**A look at minimum direct gaps across crystals that contain arsenic**

Below you'll find the minimum direct gaps of 11 crystals that contain arsenic. Everything was calculated in the unnamed plane-wave code at the r2SCAN+D3(BJ) level. The structures themselves were relaxed beforehand with PBEsol. The mean atomic mass follows directly from the chemical formula, so no calculation was needed for it.

```
crystal,structure,minimum direct gap (eV),mean atomic mass (u)
Al3InSb2As2,C2,1.632,73.6
Ga3In2As5,R3m,0.245,81.3
AlIn2Sb2As,Imm2,0.513,95.8
Al4Ga4As5P3,Pm,1.484,53.4
Ga5SbAs4,Cm,0.651,77.0
AlGaIn2As3P,Cm,0.990,72.8
Al4Ga4Sb3As5,Pm,0.539,70.4
GaIn3As4,Cm,0.169,89.2
Al3InAs2N2,C2,1.607,46.7
AlGa2In3As3P3,Cm,0.689,69.0
Al3InAs2P2,C2,1.930,50.9
```

Crystals with a larger minimum direct gap mostly have a lower mean atomic mass. One exception is Al3InSb2As2 against AlGa2In3As3P3: Al3InSb2As2 has the larger minimum direct gap (1.632 eV versus 0.689 eV), but its mean atomic mass is higher, 73.6 u versus 69.0 u. The minimum direct gap of Al3InSb2As2 is 1.632 eV, that of Al3InAs2N2 is 1.607 eV, so hardly any difference. Their mean atomic mass, though, is 73.6 u versus 46.7 u.